In the following table, 10 crystals of space group P-3m1 are compared by their density and volume per atom, as calculated with PBEsol in Quantum ESPRESSO. The mean atomic mass is not a calculated result but follows directly from the chemical formula.

```
crystal      density (g/cm³)  mean atomic mass (u)  volume per atom (Å³)
Hg2PdPt3Te6             10.7                154.87                24.091
In6Au2Sn                 8.7                133.51                25.369
Ga2Ge2Te5                6.6                102.52                25.974
In4Cu7Au                10.2                 91.76                15.002
Sn3Se2S                  6.0                 91.02                25.352
Sn6SeS5                  5.5                 79.29                24.071
W3Mo5N8                 12.0                 71.46                 9.877
TiAl2Ru3                 8.3                 67.51                13.489
Nb3CO2                   8.2                 53.79                10.947
Si3Sn                    3.6                 50.74                23.220
```

Crystals with a higher mean atomic mass generally have a larger volume per atom as well. Compared with Si3Sn, W3Mo5N8 has a higher mean atomic mass (71.46 u versus 50.74 u) but a smaller volume per atom (9.877 Å³ versus 23.220 Å³), contrary to the general pattern.

The comparison of Hg2PdPt3Te6 with Ga2Ge2Te5 also runs against the tendency. With a mean atomic mass of 154.87 u, compared with 102.52 u for Ga2Ge2Te5, Hg2PdPt3Te6 has the higher mean atomic mass of the two, but its volume per atom is smaller: 24.091 Å³ against 25.974 Å³. A mean volume per atom of 24.503 Å³ is found for the 4 crystals that contain tin, against 16.563 Å³ for all others in the table.